### Effective electron mass and volume per atom of crystals that contain nitrogen

Given below are effective electron mass and volume per atom of 10 crystals that contain nitrogen, as calculated with optB88-vdW using SIESTA.

| crystal | electron mass (mₑ) | volume per atom (Å³) |
|---|---|---|
| Sc2InN3 (P-3m1) | 0.52 | 12.06 |
| LiInNCl (R3m) | 0.16 | 16.26 |
| Al3B5N8 (Imm2) | 0.60 | 10.47 |
| GaBN2 (R3m) | 0.45 | 8.90 |
| LiH2N (P4_2/ncm) | 0.51 | 7.25 |
| CsYCdN2 (P222) | 0.30 | 25.66 |
| Y3AlN4 (Cm) | 0.31 | 15.93 |
| ZnSiN2 (Pna2_1) | 0.33 | 10.55 |
| ScGa2N3 (I-4m2) | 0.24 | 12.82 |
| ScGaN2 (R-3m) | 0.53 | 10.70 |

CsYCdN2 has the largest volume per atom in the table, at 25.66 Å³. LiH2N has the smallest, at 7.25 Å³. A tendency is seen: as the effective electron mass rises, the volume per atom mostly falls. The trend is not followed by ScGaN2 and GaBN2. The effective electron mass of ScGaN2 is larger (0.53 mₑ, against 0.45 mₑ for GaBN2), while the volume per atom of ScGaN2, at 10.70 Å³, is larger than the 8.90 Å³ of GaBN2.